The table lists 7 sheets that contain selenium with their effective electron mass and ionisation energy. All values were calculated with PBE+D3(BJ) in the unnamed plane-wave code.

| crystal | form | electron mass (mₑ) | ionisation energy (eV) |
|---|---|---|---|
| MoSe2 | 5 layers | 0.567 | 4.92 |
| WSeS | 3 layers | 0.590 | 4.94 |
| WMoSe2S2 | single layer | 0.480 | 5.43 |
| Zr3HfSe8 | 2 layers | 0.335 | 5.49 |
| Sb4Se3S3 | single layer | 0.146 | 5.50 |
| InSe | 2 layers | 0.154 | 5.63 |
| ZnCd3Se4 | 5 layers | 0.140 | 5.75 |

As a tendency, the ionisation energy is lower in crystals whose effective electron mass is larger. An exception to the trend: WSeS has a larger effective electron mass than MoSe2 (0.590 mₑ against 0.567 mₑ), but a higher ionisation energy (4.94 eV against 4.92 eV). The ionisation energy is highest for ZnCd3Se4 (5.75 eV) and lowest for MoSe2 (4.92 eV).